## The band gaps of crystals of four elements

We calculate the band gaps of 7 crystals of four elements with PBEsol, using PySCF, and collect the values in the table below. We use crystal structures that were relaxed beforehand with LDA. The column for mean atomic mass comes from the formula alone and not from the calculations.

| crystal | structure | band gap (eV) | mean atomic mass (u) |
|---|---|---|---|
| YSc2InO6 | R3 | 3.719 | 39.0 |
| LuScAl2O6 | I-42m | 3.009 | 37.0 |
| ScAl2BiO6 | I-42m | 2.514 | 40.4 |
| ScAlInN3 | P3m1 | 1.613 | 38.1 |
| WMoSi2Ge2 | Amm2 | 0.000 | 80.2 |
| TaNbW2Mo2 | Amm2 | 0.000 | 138.9 |
| WMoSi2Ge2 | C2/m | 0.000 | 80.2 |

In most cases, a crystal with a higher mean atomic mass has a smaller band gap. An exception is YSc2InO6: its mean atomic mass of 39.0 u is higher than that of LuScAl2O6 (37.0 u), while its band gap of 3.719 eV is larger than that of LuScAl2O6 (3.009 eV).